Calculations with MACE-MPA-0, performed in MACE 0.3.16, provide the change in volume per atom and distance to the site's neighbours of the 9 point defects in crystals that contain phosphorus tabulated below.

```
crystal      crystal structure                                           defect  change in volume (%)  mean distance to neighbours (Å)
AlGaIn2P4                P-4m2                                           25% Sn                   0.0                             2.57
Ca2P                      R-3m  14.3% O, −1% biaxial strain in the (0001) plane                  -3.2                             2.56
Li4Zn4As3P               P-43m                                         6.25% Ga                   0.0                             2.55
Ta2WMoP4                    Cm                                         12.5% As                   1.4                             2.53
Al4Ga4As5P3                 Pm                       Ge-doped, cell of 32 atoms                   1.2                             2.47
CoP3                      Im-3                                         12.5% Zn                   2.5                             2.43
AlIn3P2N2                 Cmm2                                         16.7% Hg                   0.1                             2.42
Ga4As3P                   Amm2                       Si-doped, cell of 32 atoms                   0.7                             2.40
Al2PN                      R3m                        C-doped, cell of 28 atoms                  -4.3                             1.95
```

For the crystals considered here, the distance to the site's neighbours and the change in volume per atom vary largely independently of each other. Although the distance to the site's neighbours of Ca2P with 14.3% O (2.56 Å) is close to that of Li4Zn4As3P with 6.25% Ga (2.55 Å), the two differ clearly in change in volume per atom, with -3.2 % against 0.0 %. The distance to the site's neighbours ranges from 1.95 Å for C-doped Al2PN to 2.57 Å for AlGaIn2P4 with 25% Sn.